Films with (11-20) faces: minimum direct gap, ionisation energy and electron affinity

Below you'll find minimum direct gap, ionisation energy and electron affinity for 9 films with (11-20) faces. These are calculated values (PBE+D3, run in VASP). Before these calculations, the structures had been relaxed with PBE, which is another method.

| crystal | crystal structure | film | minimum direct gap (eV) | ionisation energy (eV) | electron affinity (eV) |
|---|---|---|---|---|---|
| MgCdSe2(11-20) | P3m1 | 4.3 Å | 2.591 | 6.176 | 3.6 |
| Al3As2P(11-20) | P3m1 | 4.0 Å | 2.205 | 5.758 | 3.7 |
| Al2AsP(11-20) | R3m | 7.9 Å | 1.611 | 5.543 | 4.3 |
| MgZnO2(11-20) | R3m | 9.8 Å | 1.943 | 5.526 | 3.7 |
| InAlN2(11-20) | P3m1 | 10.0 Å | 0.976 | 5.280 | 4.3 |
| CuCl(11-20) | wurtzite | 7.7 Å | 1.417 | 5.091 | 3.7 |
| GaInSbAs(11-20) | P3m1 | 6.6 Å | 0.884 | 4.918 | 4.4 |
| MgGeN2(11-20) | P3m1 | 9.7 Å | 0.704 | 4.847 | 4.1 |
| Al2BiAs(11-20) | P3m1 | 12.8 Å | 0.698 | 4.394 | 3.8 |

Going up in ionisation energy, the minimum direct gap mostly goes up as well: a higher ionisation energy tends to come with a larger minimum direct gap. Al2AsP(11-20) and MgZnO2(11-20) go against it. The ionisation energy of Al2AsP(11-20) is higher than that of MgZnO2(11-20) (5.543 eV and 5.526 eV), but the minimum direct gap of Al2AsP(11-20) is smaller: 1.611 eV compared with 1.943 eV. Of all the crystals listed, MgCdSe2(11-20) has the largest minimum direct gap and Al2BiAs(11-20) the smallest minimum direct gap: 2.591 eV and 0.698 eV, respectively.